# Table of density of states near the Fermi level and maximum atomic spin moment for point defects in crystals that contain cobalt

For 7 point defects in crystals that contain cobalt, the density of states near the Fermi level and maximum atomic spin moment were computed with r2SCAN using the unnamed code, and the results are collected in the following table.

```
crystal   crystal structure                               defect  DOS within 0.4 eV of the Fermi level (states/eV per atom)  max. spin moment of an atom (μB)
Fe9CoPt2               P2/m         Pt vacancy, cell of 23 atoms                                                       0.50                             3.129
TaCo4Ir               F-43m         Ta vacancy, cell of 23 atoms                                                       0.93                             1.953
Co3CuN                Pm-3m            C-doped, cell of 40 atoms                                                       0.52                             1.659
CoSi2              fluorite  Co-on-Si antisite, cell of 24 atoms                                                       0.35                             1.632
TaCo2           cubic Laves           Rh-doped, cell of 24 atoms                                                       1.02                             1.594
Co2B                 I4/mcm                                25% P                                                       0.76                             1.321
Al2CoAg              P4/mmm           Sn-doped, cell of 32 atoms                                                       0.23                             0.822
```

When the maximum atomic spin moment is compared with the density of states near the Fermi level across the table, no systematic trend emerges. The maximum atomic spin moments range from 0.822 μB for Sn-doped Al2CoAg to 3.129 μB for the Pt vacancy in Fe9CoPt2.